**Density of states near the Fermi level and work function of films that contain phosphorus**

This entry covers 8 films that contain phosphorus. Their density of states near the Fermi level and work function come from PW91 calculations run in VASP. Each crystal structure had first been relaxed with PBEsol, and these calculations build on that.

```
crystal            crystal structure                   film  DOS within 0.2 eV of the Fermi level (states/eV per atom)  work function (eV)
CaCoNiP2(100)                  I-4m2                  7.7 Å                                                      0.586                3.95
MoP(11-20)                   WC type                  9.6 Å                                                      0.895                4.58
MnCoP(010)                      Pnma                  6.8 Å                                                      0.684                4.59
Ru2AsP(010)                   Pmn2_1                  5.6 Å                                                      1.114                4.60
WP(11-20)                    WC type                  8.0 Å                                                      0.714                4.71
Pd3P(010)                       Pnma                  7.4 Å                                                      0.368                4.75
Co2W2BP(010)                  Pmn2_1                 11.7 Å                                                      0.841                5.01
Ta3Mo3P2N4(10-10)                  –  7 Å, P at the surface                                                      0.584                5.01
```

The density of states near the Fermi level ranges from 0.368 states/eV per atom for Pd3P(010) up to 1.114 states/eV per atom for Ru2AsP(010). The density of states near the Fermi level and the work function vary largely independently of each other across the table. Although the density of states near the Fermi level is almost the same for CaCoNiP2(100) and Ta3Mo3P2N4(10-10), at 0.586 states/eV per atom and 0.584 states/eV per atom, the work function differs clearly: 3.95 eV against 5.01 eV.